Calculations with r2SCAN in the unnamed plane-wave code provide the density of states near the Fermi level and work function of 16 films with (110) faces, which are given in the table below. Before the present calculations, all structures were relaxed with PBEsol.

```json
[
  {"crystal": "Ni5Ru2W3(110)", "crystal structure": "–", "film": "9 Å, Ru at the surface", "DOS within 0.2 eV of the Fermi level (states/eV per atom)": 0.98, "work function (eV)": 4.67},
  {"crystal": "W6Mo(110)", "crystal structure": "C2/m", "film": "4.3 Å", "DOS within 0.2 eV of the Fermi level (states/eV per atom)": 0.87, "work function (eV)": 4.60},
  {"crystal": "Fe3Sn(110)", "crystal structure": "Fm-3m", "film": "4.2 Å", "DOS within 0.2 eV of the Fermi level (states/eV per atom)": 0.76, "work function (eV)": 4.55},
  {"crystal": "VNiPt(110)", "crystal structure": "Pmmm", "film": "6.4 Å", "DOS within 0.2 eV of the Fermi level (states/eV per atom)": 0.72, "work function (eV)": 5.07},
  {"crystal": "MnNi2Sn(110)", "crystal structure": "Heusler", "film": "4.2 Å", "DOS within 0.2 eV of the Fermi level (states/eV per atom)": 0.70, "work function (eV)": 4.41},
  {"crystal": "Mo5As4(110)", "crystal structure": "I4/m", "film": "13.5 Å", "DOS within 0.2 eV of the Fermi level (states/eV per atom)": 0.51, "work function (eV)": 4.18},
  {"crystal": "TiNbGe4(110)", "crystal structure": "F222", "film": "6.5 Å", "DOS within 0.2 eV of the Fermi level (states/eV per atom)": 0.48, "work function (eV)": 4.52},
  {"crystal": "AlNiCu(110)", "crystal structure": "I4mm", "film": "8.2 Å", "DOS within 0.2 eV of the Fermi level (states/eV per atom)": 0.45, "work function (eV)": 4.90},
  {"crystal": "PtSn4(110)", "crystal structure": "Ccce", "film": "8.4 Å", "DOS within 0.2 eV of the Fermi level (states/eV per atom)": 0.44, "work function (eV)": 4.28},
  {"crystal": "Nb5CN4(110)", "crystal structure": "I4/m", "film": "14.8 Å", "DOS within 0.2 eV of the Fermi level (states/eV per atom)": 0.37, "work function (eV)": 3.11},
  {"crystal": "HfTiSi4(110)", "crystal structure": "F222", "film": "4.2 Å", "DOS within 0.2 eV of the Fermi level (states/eV per atom)": 0.36, "work function (eV)": 3.57},
  {"crystal": "ReMoTe2S2(110)", "crystal structure": "Imm2", "film": "15.1 Å", "DOS within 0.2 eV of the Fermi level (states/eV per atom)": 0.28, "work function (eV)": 4.78},
  {"crystal": "Th3B2C3(110)", "crystal structure": "P2/m", "film": "7.8 Å", "DOS within 0.2 eV of the Fermi level (states/eV per atom)": 0.26, "work function (eV)": 2.65},
  {"crystal": "ZrHf4C5(110)", "crystal structure": "C2/m", "film": "9.3 Å", "DOS within 0.2 eV of the Fermi level (states/eV per atom)": 0.20, "work function (eV)": 3.61},
  {"crystal": "Zr2CN(110)", "crystal structure": "P4/mmm", "film": "9.2 Å", "DOS within 0.2 eV of the Fermi level (states/eV per atom)": 0.17, "work function (eV)": 2.92},
  {"crystal": "InPb4Te5(110)", "crystal structure": "I4/mmm", "film": "12.8 Å", "DOS within 0.2 eV of the Fermi level (states/eV per atom)": 0.14, "work function (eV)": 4.17}
]
```

On the whole, the crystals with the larger work function are also those with the higher density of states near the Fermi level. Compare ReMoTe2S2(110) with Mo5As4(110). The work function is larger for ReMoTe2S2(110) (4.78 eV, against 4.18 eV), while the density of states near the Fermi level of ReMoTe2S2(110) is lower (0.28 states/eV per atom, against 0.51 states/eV per atom). With work function values of 4.60 eV and 4.52 eV, W6Mo(110) and TiNbGe4(110) are close in this respect. Their densities of states near the Fermi level, 0.87 states/eV per atom and 0.48 states/eV per atom, are not. The density of states near the Fermi level is highest for Ni5Ru2W3(110), at 0.98 states/eV per atom, and lowest for InPb4Te5(110), at 0.14 states/eV per atom. Separating the 4 crystals that contain nickel from the others gives mean densities of states near the Fermi level of 0.71 states/eV per atom and 0.40 states/eV per atom, respectively.